### Calculated band gap and surface energy of films that contain calcium

Using PBE as implemented in CP2K, the band gap and surface energy of 10 films that contain calcium were calculated. The results are shown below.

| crystal | crystal structure | film | band gap (eV) | surface energy (J/m²) |
|---|---|---|---|---|
| CaF2(111) | fluorite | 9.4 Å | 6.678 | 0.4 |
| CaMoO4(001) | I4_1/a | 8.7 Å | 3.200 | 0.4 |
| NaCaLaI6(11-20) | P312 | 4.0 Å | 2.747 | 0.2 |
| Ca2OsH6(111) | Fm-3m | 12.4 Å | 2.709 | 0.5 |
| CaTiTeO2(11-20) | P3m1 | 7.3 Å | 0.885 | 0.2 |
| Ca2HN(11-20) | P-3m1 | 3.5 Å | 0.576 | 0.7 |
| CaZrCu2Sn2(11-20) | R3m | 4.5 Å | 0.243 | 1.1 |
| CaAgP(10-10) | P-62m | 6.1 Å | 0.000 | 1.0 |
| CaSi2(11-20) | CdI2 type | 11.6 Å | 0.000 | 0.8 |
| CaSn(100) | Cmcm | 7.2 Å | 0.000 | 0.8 |

In general, the surface energy tends to be lower where the band gap is larger, though not in every case. For CaF2(111) (band gap 6.678 eV, surface energy 0.4 J/m²) and NaCaLaI6(11-20) (band gap 2.747 eV, surface energy 0.2 J/m²), the tendency fails: the larger band gap belongs to CaF2(111), yet its surface energy is higher.